### Films with (0001) faces and their mean nearest-neighbour distance, work function and surface energy

Below are 8 films with (0001) faces with their mean nearest-neighbour distance, work function and surface energy. The values come from calculations with PBEsol, run in VASP.

```json
[
  {"crystal": "La(0001)", "crystal structure": "P6_3/mmc", "film": "8.8 Å", "mean nearest-neighbour distance (Å)": 3.5250, "work function (eV)": 3.24, "surface energy (J/m²)": 0.81},
  {"crystal": "BaSn3(0001)", "crystal structure": "P6_3/mmc", "film": "5.4 Å", "mean nearest-neighbour distance (Å)": 3.1927, "work function (eV)": 2.97, "surface energy (J/m²)": 0.50},
  {"crystal": "In3Ag2(0001)", "crystal structure": "P-3m1", "film": "17.5 Å", "mean nearest-neighbour distance (Å)": 2.8363, "work function (eV)": 4.29, "surface energy (J/m²)": 0.49},
  {"crystal": "Ru(0001)", "crystal structure": "hcp", "film": "12.7 Å", "mean nearest-neighbour distance (Å)": 2.5857, "work function (eV)": 5.15, "surface energy (J/m²)": 3.00},
  {"crystal": "FeCo2(0001)", "crystal structure": "P-3m1", "film": "12.1 Å", "mean nearest-neighbour distance (Å)": 2.4529, "work function (eV)": 5.16, "surface energy (J/m²)": 2.59},
  {"crystal": "CrSi2(0001)", "crystal structure": "P6_422", "film": "8.4 Å", "mean nearest-neighbour distance (Å)": 2.3768, "work function (eV)": 4.32, "surface energy (J/m²)": 2.18},
  {"crystal": "InC(0001)", "crystal structure": "P6_3/mmc", "film": "7.5 Å", "mean nearest-neighbour distance (Å)": 2.2161, "work function (eV)": 4.51, "surface energy (J/m²)": 0.63},
  {"crystal": "Mo2As2O(0001)", "crystal structure": "R-3m", "film": "18.9 Å", "mean nearest-neighbour distance (Å)": 2.1015, "work function (eV)": 4.79, "surface energy (J/m²)": 0.75}
]
```

The surface energy ranges from 0.49 J/m² for In3Ag2(0001) to 3.00 J/m² for Ru(0001). The surface energy and the work function tend to rise together. A higher surface energy mostly goes with a larger work function. La(0001) is an exception. Its surface energy is higher than that of InC(0001) (0.81 J/m² against 0.63 J/m²). But its work function is smaller: 3.24 eV against 4.51 eV. CrSi2(0001) and Mo2As2O(0001) are another exception. CrSi2(0001) has the higher surface energy (2.18 J/m² against 0.75 J/m²), but its work function is smaller: 4.32 eV against 4.79 eV.